# Poisson's ratio and volume per atom for a set of crystals that contain tungsten

The table below lists the Poisson's ratio and volume per atom of 13 crystals that contain tungsten, all calculated with PET-OMat-S in UPET 0.3.1.

```
crystal           Poisson's ratio  volume per atom (Å³)
Cr2WMoN4 (Cm)              0.2460                 9.227
W3Mo5N8 (C2/m)             0.2401                10.101
WMoN2 (P-3m1)              0.2401                10.125
Nb5W3C8 (I4/mmm)           0.2860                11.057
Co4CuIrWMo (Pm)            0.2994                12.384
ZnCd2WN4 (Pc)              0.3401                14.670
Al3Ru3W2 (P-6m2)           0.3722                14.678
RuW (P4/mmm)               0.3127                15.024
Pt2WSi3 (Pmc2_1)           0.2988                15.062
MnW3 (R-3m)                0.3023                15.161
Ta2W2Mo3 (C2/m)            0.3289                16.500
TaNb2W3 (P1)               0.3667                17.125
PdWS4 (Imma)               0.3268                20.429
```

Broadly speaking, where the Poisson's ratio is higher, the volume per atom is larger as well. Not every pair follows this. The volume per atom of ZnCd2WN4 (14.670 Å³) is smaller than that of MnW3 (15.161 Å³), even though ZnCd2WN4 has a higher Poisson's ratio, 0.3401 against 0.3023. The mean Poisson's ratio is 0.2666 for the 4 crystals that contain nitrogen, and 0.3215 for those that do not.